For 10 crystals that contain iridium, we calculated the Poisson's ratio, shear modulus, minimum optical phonon frequency and transverse speed of sound with PET-OMat-S, using UPET, and gathered the results in the table.

```
crystal           Poisson's ratio  shear modulus (GPa)  min. optical phonon at Γ (cm⁻¹)  transverse speed of sound (km/s)
PdIrGe2 (Pmc2_1)           0.3171                61.31                            78.11                             2.327
Co7Ir (Fmmm)               0.2568                94.07                           112.70                             2.925
YIr2ReSi2 (Cmmm)           0.2985                94.15                            45.87                             2.809
TiAlIr (P3m1)              0.3006                65.33                           100.69                             2.603
NiIrSi2 (Pmm2)             0.3143                85.38                           116.87                             2.927
TiAlCoIr (P4mm)            0.3182                76.58                           139.54                             2.770
Al3CuIr (P3m1)             0.2645                72.97                           130.09                             3.202
Ni5Ir3 (Cmm2)              0.3057               108.52                            89.52                             2.722
TaAgIrMo (Pmm2)            0.3837                54.86                            59.50                             1.923
IrRuWMo (Pmmm)             0.2953               144.34                            99.30                             3.016
```

Of all the crystals here, TaAgIrMo has the highest Poisson's ratio (0.3837) and Co7Ir the lowest (0.2568). A higher Poisson's ratio mostly comes with a lower transverse speed of sound. Not every crystal fits. NiIrSi2 has a Poisson's ratio of 0.3143 and YIr2ReSi2 one of 0.2985, so the Poisson's ratio of NiIrSi2 is higher. Yet the transverse speed of sound of NiIrSi2 is higher: 2.927 km/s against 2.809 km/s. Likewise, TiAlCoIr has a higher Poisson's ratio than TiAlIr (0.3182 and 0.3006 respectively), yet its transverse speed of sound is higher: 2.770 km/s, compared with 2.603 km/s for TiAlIr. The Poisson's ratio barely differs between PdIrGe2 (0.3171) and NiIrSi2 (0.3143), but the transverse speed of sound clearly does, at 2.327 km/s and 2.927 km/s.